The maximum atomic spin moment, formation energy and volume per atom of 17 crystals of space group P6_3/mmc were calculated with PBE+U in VASP and are gathered in the table that follows. No calculation lies behind the mean atomic mass, which is determined by the composition given in the formula.

| crystal | mean atomic mass (u) | max. spin moment of an atom (μB) | formation energy (eV/atom) | volume per atom (Å³) |
|---|---|---|---|---|
| Rb3Mn2FeF9 | 40 | 4.7 | -2.94 | 16.40 |
| K3Mn2FeF9 | 30 | 4.7 | -2.93 | 15.77 |
| Cs3Mn2FeF9 | 49 | 4.7 | -2.93 | 17.47 |
| Ba3VCr2O9 | 47 | 2.7 | -2.72 | 13.11 |
| Cs2RbCo2F9 | 46 | 3.2 | -2.64 | 18.49 |
| Sr3Fe2WO9 | 47 | 4.3 | -2.56 | 13.11 |
| Sr3MnCr2O9 | 38 | 3.0 | -2.55 | 11.98 |
| Ba2SrMn3O9 | 45 | 3.0 | -2.47 | 12.53 |
| K2Na2V2O7 | 26 | 0.0 | -2.23 | 20.68 |
| Mn2CrGaO5 | 35 | 4.5 | -1.98 | 12.29 |
| Ni2AgAuO4 | 61 | 1.6 | -0.84 | 12.00 |
| Gd3Pd7BC | 103 | 7.0 | -0.47 | 16.79 |
| Eu2Ga3Ni | 95 | 6.7 | -0.42 | 20.73 |
| Eu2SnBi3 | 175 | 6.8 | -0.40 | 34.47 |
| GdZn9Ag2 | 80 | 7.0 | -0.15 | 16.59 |
| Gd9W3MoP | 150 | 7.1 | 0.02 | 25.69 |
| EuZn3Si3 | 62 | 6.7 | 0.09 | 21.05 |

- As a rule, though with exceptions, a crystal whose formation energy is higher also has a higher mean atomic mass.
- Not every pair follows it, however. For Mn2CrGaO5 the formation energy is -1.98 eV/atom and for Cs3Mn2FeF9 it is -2.93 eV/atom, so Mn2CrGaO5 has the higher formation energy, but its mean atomic mass of 35 u is lower than the 49 u found for Cs3Mn2FeF9.
- The same pattern is broken again by K2Na2V2O7 and Ba3VCr2O9. Here K2Na2V2O7 shows the higher formation energy (-2.23 eV/atom, while Ba3VCr2O9 has -2.72 eV/atom), and still the mean atomic mass of K2Na2V2O7, 26 u, is lower than the 47 u of Ba3VCr2O9.
- Averaged over the 3 crystals that contain gadolinium, the formation energy is -0.20 eV/atom, against -1.97 eV/atom for the rest.

Calculations of this kind do not show whether all of these crystals can actually be made, and some of them exist only on paper.